Using MACE 0.3.16 at the MACE-MPA-0 level, we obtained the longitudinal speed of sound, shear modulus, maximum zone-centre phonon frequency without LO shift and Poisson's ratio of 12 crystals of space group Pmm2, as listed below.

```json
[
  {"crystal": "ScTaAlGa", "longitudinal speed of sound (km/s)": 5.15, "shear modulus (GPa)": 63, "max. phonon at Γ, no LO shift (cm⁻¹)": 273, "Poisson's ratio": 0.28},
  {"crystal": "MnFe2Co3Ni6", "longitudinal speed of sound (km/s)": 6.02, "shear modulus (GPa)": 95, "max. phonon at Γ, no LO shift (cm⁻¹)": 259, "Poisson's ratio": 0.28},
  {"crystal": "Fe3CoNi4Pd4", "longitudinal speed of sound (km/s)": 5.54, "shear modulus (GPa)": 83, "max. phonon at Γ, no LO shift (cm⁻¹)": 232, "Poisson's ratio": 0.30},
  {"crystal": "FeCoNi6", "longitudinal speed of sound (km/s)": 6.21, "shear modulus (GPa)": 96, "max. phonon at Γ, no LO shift (cm⁻¹)": 276, "Poisson's ratio": 0.30},
  {"crystal": "AlGaIn2Sb4", "longitudinal speed of sound (km/s)": 3.77, "shear modulus (GPa)": 21, "max. phonon at Γ, no LO shift (cm⁻¹)": 278, "Poisson's ratio": 0.30},
  {"crystal": "LiInSi2O6", "longitudinal speed of sound (km/s)": 7.06, "shear modulus (GPa)": 59, "max. phonon at Γ, no LO shift (cm⁻¹)": 875, "Poisson's ratio": 0.31},
  {"crystal": "TiWC2", "longitudinal speed of sound (km/s)": 7.16, "shear modulus (GPa)": 135, "max. phonon at Γ, no LO shift (cm⁻¹)": 601, "Poisson's ratio": 0.32},
  {"crystal": "In4SbAs2P", "longitudinal speed of sound (km/s)": 3.88, "shear modulus (GPa)": 20, "max. phonon at Γ, no LO shift (cm⁻¹)": 283, "Poisson's ratio": 0.33},
  {"crystal": "TiNbW2C4", "longitudinal speed of sound (km/s)": 7.10, "shear modulus (GPa)": 140, "max. phonon at Γ, no LO shift (cm⁻¹)": 609, "Poisson's ratio": 0.33},
  {"crystal": "NbPt2Mo", "longitudinal speed of sound (km/s)": 5.00, "shear modulus (GPa)": 97, "max. phonon at Γ, no LO shift (cm⁻¹)": 172, "Poisson's ratio": 0.33},
  {"crystal": "ZnCdSeS", "longitudinal speed of sound (km/s)": 4.03, "shear modulus (GPa)": 20, "max. phonon at Γ, no LO shift (cm⁻¹)": 251, "Poisson's ratio": 0.33},
  {"crystal": "Ti3NbO8", "longitudinal speed of sound (km/s)": 6.88, "shear modulus (GPa)": 25, "max. phonon at Γ, no LO shift (cm⁻¹)": 799, "Poisson's ratio": 0.38}
]
```

Across the table, shear modulus and longitudinal speed of sound broadly rise together. One departure from this trend involves NbPt2Mo and LiInSi2O6: although the shear modulus of NbPt2Mo is higher (97 GPa versus 59 GPa), its longitudinal speed of sound, 5.00 km/s, is lower than that of LiInSi2O6, 7.06 km/s.